Comparison of volume per atom and density of states near the Fermi level across crystals that contain barium

The following values of volume per atom and density of states near the Fermi level were computed for 10 crystals that contain barium. All calculations were performed with PBEsol in GPAW.

| crystal | volume per atom (Å³) | DOS within 0.2 eV of the Fermi level (states/eV per atom) |
|---|---|---|
| Ba2CuWO6 (I4/mmm) | 13.3 | 0.26 |
| BaZrNbSnO6 (F-43m) | 13.8 | 0.35 |
| Ba2ZrTaO6 (P4/mmm) | 14.1 | 0.19 |
| BaBiO3 (Fm-3m) | 16.6 | 0.10 |
| BaMnPF (P4/nmm) | 18.4 | 0.60 |
| BaPtSi3 (I4mm) | 19.3 | 0.33 |
| BaGa2CdPd (P4/nmm) | 22.4 | 0.65 |
| BaGe4 (I4/mmm) | 23.8 | 0.40 |
| BaSi2 (C2/m) | 24.8 | 0.36 |
| Ba2AlPd2 (Fdd2) | 26.3 | 0.69 |

Crystals with a higher density of states near the Fermi level are generally found to have a larger volume per atom as well, although the trend is not followed in every case. An exception to this is found in Ba2CuWO6 and BaBiO3. The density of states near the Fermi level of Ba2CuWO6 is higher (0.26 states/eV per atom against 0.10 states/eV per atom), yet its volume per atom is smaller, at 13.3 Å³ compared with 16.6 Å³. Calculations of this kind do not show whether all of these crystals can be made, and some of them exist only on paper.